Listed below are 13 point defects in crystals that contain carbon with their change in volume per atom and distance to the site's neighbours. All values were computed with r2SCAN+rVV10 using VASP.

```
crystal      crystal structure                                          defect  change in volume (%)  mean distance to neighbours (Å)
Sr2Sc2As2C               P-6m2                      Ag-doped, cell of 28 atoms                -3.781                           2.8560
HfC                  rock salt                                         12.5% F                 0.456                           2.4128
WC                     WC type                      Bi-doped, cell of 36 atoms                 2.281                           2.3814
TaWCN                     Pmm2                                          25% Si                 6.137                           2.3474
W2C                      P-31m                       S-doped, cell of 27 atoms                 3.038                           2.3011
VWCN                       R3m                                           25% O                 0.809                           2.2739
Sc3PbC                  P4/mmm  25% N, −1.5% biaxial strain in the (001) plane                -0.569                           2.2452
Ta3Nb2C5                  C2/m                                         16.7% W                -0.695                           2.2181
Ta4NbC5                   R-3m                                           25% W                -1.370                           2.1995
Hf2Nb2Mo2C5                 Cm                                           25% W                -0.158                           2.1696
Si2GeC                    P3m1                       N-doped, cell of 32 atoms                 0.459                           2.0647
TiSi6C7                    R3m                                        16.7% Al                 2.382                           1.9981
C                         R-3m                                         3.12% N                -1.290                           1.4068
```

The data show no systematic dependence of change in volume per atom on distance to the site's neighbours.